## Computed formation energies for crystals that contain boron

We ran PBEsol calculations in Quantum ESPRESSO for 10 crystals that contain boron. The table shows the resulting formation energies. The column with mean atomic mass needs no calculation. The formula fixes it.

| crystal | formation energy (eV/atom) | mean atomic mass (u) |
|---|---|---|
| GaInBAs3 (P3m1) | 0.0871 | 70.02 |
| B3Bi3N8 (P-6) | 0.4949 | 55.10 |
| Al2BAs3 (P3m1) | −0.0954 | 48.26 |
| InB2SbN2 (Cm) | 0.1113 | 47.70 |
| Zr2TaMoB8 (Pmmm) | −0.8141 | 45.49 |
| Ga3InB2P6 (P3m1) | −0.0933 | 44.29 |
| InB3P2N2 (P3m1) | −0.0981 | 29.65 |
| B4SbN3 (P3m1) | −0.2933 | 25.88 |
| AlB2P3 (P3m1) | −0.2404 | 23.59 |
| ScB2N3 (Cmc2_1) | −1.1513 | 18.10 |

Where the formation energy is higher, the mean atomic mass is usually higher too. Compare InB3P2N2 and Zr2TaMoB8. InB3P2N2 has a higher formation energy (−0.0981 eV/atom, against −0.8141 eV/atom for Zr2TaMoB8), but a lower mean atomic mass (29.65 u, against 45.49 u). The formation energy is highest for B3Bi3N8, with 0.4949 eV/atom, and lowest for ScB2N3, with −1.1513 eV/atom.

Not all of these crystals may be possible to make. Some are known only from calculations.